Calculated formation energy, density and mean nearest-neighbour distance for crystals that contain nitrogen

The table lists formation energy, density and mean nearest-neighbour distance for 16 crystals that contain nitrogen, calculated with PET-OMat-S in UPET.

| crystal | formation energy (eV/atom) | density (g/cm³) | mean nearest-neighbour distance (Å) |
|---|---|---|---|
| Al2B3N5 (R3m) | -1.0074 | 3.336 | 1.628 |
| Al2B3P2N3 (Cm) | -0.5944 | 3.107 | 1.717 |
| Si2GeN4 (P2_1/m) | -0.8012 | 3.886 | 1.757 |
| Zn2GeSnN4 (Pc) | -0.1125 | 6.116 | 1.969 |
| TaV2N3 (I4/mmm) | -1.0254 | 9.312 | 2.034 |
| Ti2CrN3 (Immm) | -1.3211 | 5.634 | 2.080 |
| ZrTiCr2N4 (Pmm2) | -1.0945 | 6.280 | 2.083 |
| MgZn2N2 (P-3m1) | -0.2172 | 5.405 | 2.107 |
| Ga6As3PN2 (P1) | -0.2957 | 5.273 | 2.150 |
| Al3GaAs2N2 (P-4m2) | -0.4392 | 4.158 | 2.164 |
| Hf2Ti3C2N3 (R3m) | -1.4344 | 8.728 | 2.191 |
| TaMoN (P4/nmm) | -0.7790 | 12.852 | 2.199 |
| HfTaN2 (Pmmn) | -1.4486 | 14.409 | 2.227 |
| YIn7N8 (P4/mmm) | 0.0010 | 7.825 | 2.329 |
| MgHg2N2 (P-3m1) | 0.6043 | 10.222 | 2.333 |
| Nb4BP2N (P-6m2) | -0.8361 | 6.802 | 2.339 |

Of all entries, Nb4BP2N reaches the largest mean nearest-neighbour distance (2.339 Å), while Al2B3N5 has the smallest (1.628 Å). Where the mean nearest-neighbour distance is larger, the density is usually higher too. Counterexample: Al3GaAs2N2, mean nearest-neighbour distance 2.164 Å, density 4.158 g/cm³, against TaV2N3, mean nearest-neighbour distance 2.034 Å, density 9.312 g/cm³. The mean nearest-neighbour distance is larger for Al3GaAs2N2, the density lower. The mean nearest-neighbour distance barely differs between Al3GaAs2N2 (2.164 Å) and Hf2Ti3C2N3 (2.191 Å). The density does: 4.158 g/cm³ against 8.728 g/cm³.